This table gathers the maximum zone-centre phonon frequency without LO shift, lattice parameter b and Drude plasma energy of 15 crystals of space group Pmmm, all computed at the PBEsol level with VASP 6.6.1.

```
crystal   max. phonon at Γ, no LO shift (cm⁻¹)   b (Å)  Drude plasma energy (eV)
Ag3Pt                                   186.10  4.0389                      6.44
Ta2CoNi                                 226.83  3.6261                      6.17
Co2PdPt                                 232.86  3.6702                      6.53
FeCoPt2                                 237.90  3.6850                      6.23
CoNiW2                                  251.26  3.6929                      5.64
TaW2Mo                                  254.09  4.4760                      7.08
CoNiMo2                                 256.78  3.6944                      5.86
TiNbCu2                                 271.90  3.8567                      6.18
TiTaAl2                                 321.53  4.0714                      5.12
AlCo2Pt                                 330.86  3.5958                      4.83
Al5Cu                                   331.88  3.9146                      9.86
AlCoNiIr                                343.28  3.6516                      4.86
TiAlCoNi                                358.67  4.0800                      4.67
Al3Ni                                   376.85  3.6062                      7.79
Al5Ru                                   424.21  3.7048                      6.68
```

In this table, the Drude plasma energy and the lattice parameter b show no clear relation to each other. Averaged over the 8 crystals that contain cobalt, the Drude plasma energy is 5.60 eV. For the remainder, the average is 7.02 eV.